Crystals that contain potassium: minimum direct gaps

Listed below are the minimum direct gaps of 14 crystals that contain potassium, as calculated in GPAW 26.7.0 with r2SCAN. The crystal structures used in these calculations had previously been relaxed with PBEsol. It should be kept in mind that the mean atomic mass follows from the formula and is therefore not an outcome of the calculations.

| crystal | structure | minimum direct gap (eV) | mean atomic mass (u) |
|---|---|---|---|
| KNa2ScF6 | Fm-3m | 6.02 | 24.40 |
| K3NaCr2O8 | P-3m1 | 3.26 | 26.59 |
| KGaSiO4 | P6_3 | 4.76 | 28.70 |
| K3Li3AsP | R3m | 1.74 | 30.50 |
| KLaTi2O6 | I-42m | 2.41 | 36.97 |
| K2TaAsO6 | Fm-3m | 2.48 | 43.01 |
| K4SnS4 | P-43m | 2.44 | 44.82 |
| KCu3S2 | C2/m | 0.86 | 48.98 |
| KY3TeSeS3 | P-6 | 1.39 | 67.62 |
| KAgBr2 | P-3m1 | 2.95 | 76.69 |
| KTlCl2 | P-3m1 | 4.10 | 78.59 |
| KTlBr2 | P-3m1 | 3.63 | 100.82 |
| RbKPtI6 | F-43m | 0.48 | 120.12 |
| KTlI2 | P-3m1 | 3.34 | 124.32 |

Within this table, the mean atomic mass and the minimum direct gap show no clear relation to each other. The 3 crystals that contain sulfur have a mean minimum direct gap of 1.56 eV, against 3.20 eV for the remaining crystals.